## Formation energy and volume per atom computed for a set of crystals that contain germanium

Calculations with revTPSS in VASP 6.6.1 gave the formation energy and volume per atom of the 11 crystals that contain germanium listed here.

```
crystal      structure  formation energy (eV/atom)  volume per atom (Å³)
Si5Ge             P3m1                       0.013                  20.6
Hf2SiGeO8        I-4m2                      −2.928                  11.2
SrCuPdGe2        I-4m2                      −0.547                  18.5
Ti2GeO6           C222                      −2.485                  19.1
Ge7Sn5              C2                       0.068                  24.0
GeSnPb2          P-4m2                       0.312                  35.4
Ti2TaSi4Ge2       C222                      −0.630                  14.3
CaGe2        CdI2 type                      −0.544                  22.9
GeSn              C2/m                       0.012                  22.5
SiGeSn2O8         Imm2                      −1.925                  10.6
Zr2SiGeO8         Imm2                      −2.667                  10.9
```

The largest volume per atom was found for GeSnPb2, at 35.4 Å³. The smallest volume per atom belonged to SiGeSn2O8, at 10.6 Å³. Crystals with a larger volume per atom mostly had a higher formation energy as well. Hf2SiGeO8 and SiGeSn2O8 did not follow this tendency. Hf2SiGeO8 had the larger volume per atom of the two (11.2 Å³ against 10.6 Å³), but its formation energy of −2.928 eV/atom was lower than the −1.925 eV/atom of SiGeSn2O8. Averaged over the 5 crystals that contain silicon, the volume per atom was 13.5 Å³. For the remaining crystals the mean was 23.7 Å³.

Calculations of this kind did not show whether all of these crystals can be made, and some exist only on paper.